This section reports the bulk modulus, mean nearest-neighbour distance, formation energy and birefringence of 6 crystals of three elements. The values were calculated with VASP, using LDA.

| crystal | structure | bulk modulus (GPa) | mean nearest-neighbour distance (Å) | formation energy (eV/atom) | birefringence, extraordinary less ordinary index |
|---|---|---|---|---|---|
| LuTaO4 | I-4m2 | 191 | 1.9913 | −3.6356 | −0.10 |
| HfGeO4 | I-4m2 | 201 | 1.9132 | −2.9131 | 0.01 |
| AlInO3 | R3c | 194 | 1.9200 | −2.6695 | −0.06 |
| NaLi3O2 | Pn-3m | 79 | 2.0961 | −1.8208 | 0.00 |
| Rb2TeCl6 | Fm-3m | 22 | 2.7397 | −1.4815 | 0.00 |
| NaLi2As | Heusler | 40 | 2.7159 | −0.6518 | 0.00 |

The bulk moduli range from 22 GPa for Rb2TeCl6 to 201 GPa for HfGeO4. Without exception, the order of the crystals by bulk modulus is the opposite of their order by mean nearest-neighbour distance.